### Table of minimum direct gap and mean nearest-neighbour distance for crystals of space group R3m

This table gives minimum direct gap and mean nearest-neighbour distance for 11 crystals of space group R3m. The values are not measured. They were calculated with rev-vdW-DF2, using VASP 6.6.1. Unlike the other columns, the mean atomic mass is fixed by the formula and needs no calculation.

| crystal | minimum direct gap (eV) | mean nearest-neighbour distance (Å) | mean atomic mass (u) |
|---|---|---|---|
| MgSn3O4 | 1.401 | 2.195 | 55.55 |
| As2TeO2 | 0.591 | 2.372 | 61.89 |
| GeTe | 0.722 | 2.848 | 100.11 |
| GeSnBi2Te5 | 0.371 | 3.030 | 138.59 |
| Zn3HgTe4 | 0.180 | 2.678 | 113.39 |
| Bi2TeO2 | 0.415 | 2.574 | 115.51 |
| YScIn2N4 | 1.328 | 2.324 | 52.44 |
| AlSe | 1.894 | 2.467 | 52.98 |
| Sb2TeO2 | 0.823 | 2.496 | 80.62 |
| Ge2Bi2Te5 | 0.348 | 2.990 | 133.47 |
| GeBi2Te2S2 | 0.198 | 2.856 | 115.70 |

When the crystals are compared by minimum direct gap, those with a larger minimum direct gap mostly have a lower mean atomic mass. The tendency does not hold for GeSnBi2Te5 and Zn3HgTe4. For GeSnBi2Te5, the minimum direct gap is 0.371 eV and the mean atomic mass is 138.59 u. For Zn3HgTe4, they are 0.180 eV and 113.39 u. So GeSnBi2Te5 has the larger minimum direct gap but the higher mean atomic mass. The series As2TeO2 0.591 eV, Sb2TeO2 0.823 eV, Bi2TeO2 0.415 eV differs in one element only, which moves down a group of the periodic table. Along the series the minimum direct gap goes up at some steps and down at others.